**Crystals of space group I-4: mean nearest-neighbour distance and elastic constant C33**

This table holds calculated mean nearest-neighbour distance and elastic constant C33 for 9 crystals of space group I-4. The method is PBEsol, and the program is GPAW.

\begin{tabular}{lrr}
\hline
crystal & mean nearest-neighbour distance (Å) & C33 (GPa) \\
\hline
YTaGe2O8 & 1.8522 & 298.2 \\
ZnCu2SiS4 & 2.2088 & 122.0 \\
ZnBeGeSnP4 & 2.2722 & 132.1 \\
GaCuHg2S4 & 2.3500 & 87.0 \\
InCuSn2P4 & 2.3722 & 108.0 \\
MoSnSe4 & 2.3988 & 30.2 \\
CdCuAgSiSe4 & 2.3992 & 76.3 \\
HgAl2Se4 & 2.4446 & 53.4 \\
GaAuHg2Te4 & 2.7019 & 60.2 \\
\hline
\end{tabular}

Of all entries, YTaGe2O8 has the highest elastic constant C33 (298.2 GPa) and MoSnSe4 the lowest (30.2 GPa). The mean nearest-neighbour distance is mostly smaller where the elastic constant C33 is higher. GaAuHg2Te4 and MoSnSe4 break the pattern. The elastic constant C33 of GaAuHg2Te4 is higher (60.2 GPa against 30.2 GPa), but its mean nearest-neighbour distance is larger (2.7019 Å against 2.3988 Å). Averaged over the 3 crystals that contain selenium, the elastic constant C33 is 53.3 GPa. Over the remaining crystals it is 134.6 GPa.